The table lists the elastic constant C44 and density of 6 crystals that contain vanadium, calculated with PBEsol in VASP 6.6.1.

```
crystal,structure,C44 (GPa),density (g/cm³)
VN,NiAs type,319.62,6.4
TaV2CN2,P3m1,196.99,9.5
VSiGe,I4mm,178.29,6.3
HfV3C4,Pm-3m,176.72,8.1
VB,rock salt,104.87,5.4
Li3VTe3S,R3m,7.64,3.3
```

A higher elastic constant C44 is mostly accompanied by a higher density. VN deviates from this trend: its elastic constant C44 (319.62 GPa) exceeds that of TaV2CN2 (196.99 GPa), yet its density (6.4 g/cm³) is lower than that of TaV2CN2 (9.5 g/cm³).